Using VASP 6.6.1 and rVV10, I worked out the minimum direct gap, volume per atom and density of 14 crystals of three elements. The results are gathered in the table. No calculation lies behind the mean atomic mass. The formula fixes it.

```
crystal    structure  minimum direct gap (eV)  volume per atom (Å³)  density (g/cm³)  mean atomic mass (u)
H8C14N          C2/c                      1.5                   9.8             1.40                   8.3
GaB2N3           R32                      0.4                  11.1             3.34                  22.2
MgTiO3        I4/mcm                      2.2                  10.8             3.71                  24.0
Sc2AlN3           R3                      2.4                  12.8             3.43                  26.5
AlGa2N3           R3                      2.2                  11.6             4.99                  34.7
MgZn3O4         R-3m                      1.3                  10.2             5.81                  35.6
AlGa3P4           Cm                      1.5                  21.1             3.54                  45.0
Mg2Al2Se5      P-3m1                      0.9                  24.1             3.81                  55.3
CuBSe2         I-42d                      1.4                  17.7             5.45                  58.1
SnSeS          P-3m1                      0.5                  25.3             5.02                  76.6
GaInSe2           Cm                      0.9                  26.6             5.35                  85.6
ZrSn3Se8       P-3m1                      0.7                  27.0             5.54                  89.9
W2SeS3          P3m1                      1.3                  19.3             7.78                  90.5
WMoSe4         P-3m1                      1.1                  21.5             7.68                  99.3
```

I see a general tendency for the density to be higher when the mean atomic mass is higher. It is a tendency, not a law. The rule does not hold for SnSeS compared with MgZn3O4. Its mean atomic mass is higher (76.6 u versus 35.6 u), but its density is lower (5.02 g/cm³ versus 5.81 g/cm³). I find the comparison between SnSeS and MgZn3O4 instructive. SnSeS has the heavier atoms, but each takes up 25.3 Å³, against 10.2 Å³ in MgZn3O4. Since density is the mean atomic mass divided by the volume per atom, that larger volume is what makes SnSeS the less dense crystal. The 4 crystals that contain nitrogen have a mean density of 3.29 g/cm³, the others one of 5.37 g/cm³. The highest density in the table belongs to W2SeS3, at 7.78 g/cm³, and the lowest to H8C14N, at 1.40 g/cm³.